**Calculated mean nearest-neighbour distance, formation energy, Debye temperature and maximum zone-centre phonon frequency without LO shift of crystals that contain lead**

Here we compare 10 crystals that contain lead in terms of their mean nearest-neighbour distance, formation energy, Debye temperature and maximum zone-centre phonon frequency without LO shift. The values were computed with MACE-MPA-0, using MACE. Not every crystal considered here need be one that can be made. Some exist only on paper, and calculations of this kind cannot settle the question.

```
crystal,mean nearest-neighbour distance (Å),formation energy (eV/atom),elastic Debye temperature (K),"max. phonon at Γ, no LO shift (cm⁻¹)"
SiGePbN4 (Pm),1.838,-0.001,321.0,790.5
SrTi2PbO6 (Fm-3m),2.144,-2.876,551.6,779.1
ScNbPb2O6 (Amm2),2.059,-2.411,332.8,696.2
NbPbAsO6 (P312),1.972,-1.916,345.1,690.5
Ba2Sn3PbO9 (P4/mmm),2.248,-2.054,444.6,668.2
Ba2TiPbO6 (Amm2),2.150,-2.515,355.3,661.9
NaLaPb2O6 (P4/mmm),2.292,-1.688,351.3,600.2
BaNb2PbO6 (P4mm),2.226,-2.484,387.9,517.2
BeAg2PbSe4 (I-4),2.403,-0.304,160.2,466.3
PtRhPb4 (Cmme),2.951,-0.108,145.4,112.9
```

The Debye temperature and the formation energy broadly run against each other: where the Debye temperature is higher, the formation energy is usually lower. A counterexample is provided by Ba2Sn3PbO9 and Ba2TiPbO6. With a Debye temperature of 444.6 K, Ba2Sn3PbO9 lies above Ba2TiPbO6 at 355.3 K, but its formation energy, at −2.054 eV/atom, is higher than the −2.515 eV/atom found for Ba2TiPbO6. A useful split is between the 7 crystals that contain oxygen and the others. The mean Debye temperature is 395.5 K for the former and 208.9 K for the latter. The Debye temperature spans a range from 145.4 K for PtRhPb4 to 551.6 K for SrTi2PbO6.